Listed here are 6 crystals with the zinc-blende structure together with their Young's modulus, transverse speed of sound and lattice parameter a, each obtained from an RPBE+D3 calculation in GPAW 26.7.0.

```
crystal  Young's modulus (GPa)  transverse speed of sound (km/s)  a (Å)
GaSb                     73.62                             2.342   6.18
AlSb                     75.39                             2.677   6.19
GaAs                    101.01                             2.825   5.74
AlAs                    101.73                             3.326   5.71
GaP                     122.83                             3.519   5.52
GaN                     238.08                             4.023   4.59
```

At 4.023 km/s, the transverse speed of sound of GaN is the highest listed, whereas that of GaSb, at 2.342 km/s, is the lowest. Without exception, the ranking by Young's modulus matches the ranking by transverse speed of sound.